# The volume per atom and density of crystals of space group Cc that contain antimony

In this table you will find 6 crystals of space group Cc that contain antimony. I computed their volume per atom and density with PET-OMAD-S, running UPET 0.3.1. One column differs from the others: the mean atomic mass is given by the formula, not by the calculations.

| crystal | volume per atom (Å³) | density (g/cm³) | mean atomic mass (u) |
|---|---|---|---|
| ZnSnSbP | 26.15 | 5.3 | 84.2 |
| AlGa3Sb4 | 28.67 | 5.2 | 90.4 |
| Al2GaSb3 | 28.93 | 4.7 | 81.5 |
| GaIn2Sb3 | 32.43 | 5.7 | 110.8 |
| BaSbCl | 35.93 | 4.5 | 98.2 |
| Cs2MgSbI | 45.57 | 3.9 | 107.8 |

Broadly, I see volume per atom and mean atomic mass rising and falling together here, in the sense that a larger volume per atom tends to come with a higher mean atomic mass. Not every pair fits. For Al2GaSb3 and ZnSnSbP the volume per atom is 28.93 Å³ and 26.15 Å³, the mean atomic mass 81.5 u and 84.2 u, so Al2GaSb3 has the lower mean atomic mass in spite of its larger volume per atom.